The table below lists the surface energy and mean nearest-neighbour distance of 18 films that contain nitrogen, all calculated with PET-MAD-S 1.6 in UPET 0.3.1.

```
crystal,crystal structure,film,surface energy (J/m²),mean nearest-neighbour distance (Å)
Hf2TiN3(10-10),P-3m1,5.5 Å,2.77,2.0335
GaAlN2(100),Pmn2_1,6.3 Å,2.18,1.8325
AlGa2As2N(100),I-4m2,7.5 Å,0.63,2.1807
Y2Sc3N5(010),Immm,9.3 Å,1.20,2.2313
Nb3CN2(010),Amm2,18.3 Å,3.02,2.0725
HfNF(001),P-1,15.9 Å,1.34,2.0795
ZnSiN2(010),Pna2_1,6.3 Å,2.13,1.7494
Li3N(11-20),P6/mmm,12.6 Å,0.89,1.9473
YN(001),rock salt,17.2 Å,1.16,2.3946
Zr2Hf2N3(11-20),R3m,6.4 Å,2.45,2.1279
HfTi2N3(001),Immm,13.9 Å,3.03,2.1044
GaInN2(11-20),P3m1,8.3 Å,1.42,1.9564
ZrHf5N6(10-10),P-62m,14.2 Å,2.80,2.2066
Nb2VN3(100),Pmn2_1,7.3 Å,3.24,2.0676
Ga3As2N(11-20),P3m1,7.5 Å,0.29,2.1639
Hf3N2(11-20),R-3m,8.0 Å,2.57,2.1660
Sc2AlIn2N5(010),Imm2,6.9 Å,1.08,2.1813
AlBN2(100),Pmn2_1,12.7 Å,0.83,1.6173
```

The mean nearest-neighbour distance is largest for YN(001) and smallest for AlBN2(100), at 2.3946 Å and 1.6173 Å respectively. Set against each other, the mean nearest-neighbour distance and the surface energy of these crystals show no clear connection. AlGa2As2N(100) and Hf3N2(11-20) have almost the same mean nearest-neighbour distance (2.1807 Å and 2.1660 Å), but their surface energy differs clearly: 0.63 J/m² against 2.57 J/m².